## Comparing point defects in crystals that contain titanium by distance to the site's neighbours, change in volume per atom and density of states near the Fermi level

Here are 17 point defects in crystals that contain titanium, each with its distance to the site's neighbours, change in volume per atom and density of states near the Fermi level as calculated using r2SCAN+rVV10 in VASP 6.6.1.

| crystal | crystal structure | defect | mean distance to neighbours (Å) | change in volume (%) | DOS within 0.4 eV of the Fermi level (states/eV per atom) |
|---|---|---|---|---|---|
| TiCd | P4/nmm | 25% Pb | 3.1156 | 5.670 | 0.7 |
| TiMo3Te6Se2 | P3m1 | 16.7% Sb | 3.0141 | 2.269 | 0.3 |
| Ti3Pb | P6_3/mmc | 16.7% Mg, +1.2% biaxial strain in the (0001) plane | 2.9417 | -0.290 | 1.1 |
| Ti2Al2RhRu3 | P4/mmm | Au-doped, cell of 32 atoms | 2.8737 | 1.014 | 0.4 |
| TiMoTe2Se2 | P3m1 | 25% I | 2.8280 | 0.371 | 0.6 |
| Ti4Te3Se3S2 | P3m1 | 25% Sb | 2.7311 | 4.125 | 0.5 |
| TiBrO | Pmmn | 12.5% Te | 2.6266 | 3.299 | 0.5 |
| TiMoTe2S2 | P-6m2 | Sc-doped, cell of 24 atoms | 2.5813 | 2.280 | 0.6 |
| TiMoSeS3 | P3m1 | In-doped, cell of 24 atoms | 2.5764 | 1.818 | 0.2 |
| TiMoSe4 | P-6m2 | 25% As | 2.5132 | -1.131 | 0.5 |
| TiMo3S8 | P-6m2 | 16.7% Nb | 2.4499 | 1.053 | 0.2 |
| TiMoN2 | P-6m2 | Bi-doped, cell of 36 atoms | 2.3802 | 3.758 | 0.4 |
| TiCrP | P-62m | 11.1% As | 2.3642 | 1.296 | 0.6 |
| Hf2Ti2WC5 | R3m | 20% B | 2.3077 | 2.123 | 0.3 |
| Ti4TaC5 | R-3m | 20% N | 2.2030 | -0.929 | 0.3 |
| Ti5C2N3 | R-3m | 25% B | 2.1959 | 1.150 | 0.3 |
| Ti6AlGaC2 | P4/mmm | 16.7% Mg | 2.1031 | 1.434 | 0.6 |

There is no obvious pattern linking the change in volume per atom to the distance to the site's neighbours in this set. The change in volume per atom spans the range from -1.131 % for TiMoSe4 with 25% As to 5.670 % for TiCd with 25% Pb.